Calculations with r2SCAN, run in VASP, supplied the band gaps of the 6 crystals of space group P-43m that contain germanium collected in the table below. These calculations started from structures already relaxed with PBEsol. Unlike the other columns, the mean atomic mass needs no calculation of this kind, since it comes straight from the formula.

| crystal | mean atomic mass (u) | band gap (eV) |
|---|---|---|
| ZrHf3Pt4Ge4 | 141.46 | 1.343 |
| Zr3HfPt4Ge4 | 126.92 | 1.380 |
| Ge5Sn3 | 89.91 | 0.000 |
| V4Co4SiGe3 | 57.12 | 0.851 |
| Si7Ge | 33.65 | 0.578 |
| Si4GeC3 | 27.63 | 0.000 |

In most cases, the crystals with the larger band gap are also the ones with the higher mean atomic mass. Si7Ge and Ge5Sn3 go against the tendency: Si7Ge has the larger band gap of the two (0.578 eV against 0.000 eV), while its mean atomic mass is lower (33.65 u against 89.91 u).